The table below lists the volume per atom and degree of spin polarisation near the Fermi level of 7 crystals that contain manganese, all calculated with PBEsol in the unnamed plane-wave code.

```
crystal       structure  volume per atom (Å³)  degree of spin polarisation (%)
Mn4Co4CN         P4/mmm                10.220                             23.9
Mn3Fe        Cu3Au type                10.281                             21.7
MnCo2Ni3           C2/m                10.728                             48.1
Mn4Co4CS         P4/mmm                11.771                             76.2
Ti2MnSe2S2         C2/m                17.016                             37.6
MnAuSb           P4/nmm                20.220                              7.6
Sr2Mn2ZnPb3        I4mm                27.426                             23.7
```

If we set the volume per atom against the degree of spin polarisation near the Fermi level, no clear pattern emerges for these crystals. No crystal in the table exceeds Sr2Mn2ZnPb3 in volume per atom, which reaches 27.426 Å³ there, and none falls below Mn4Co4CN, at 10.220 Å³.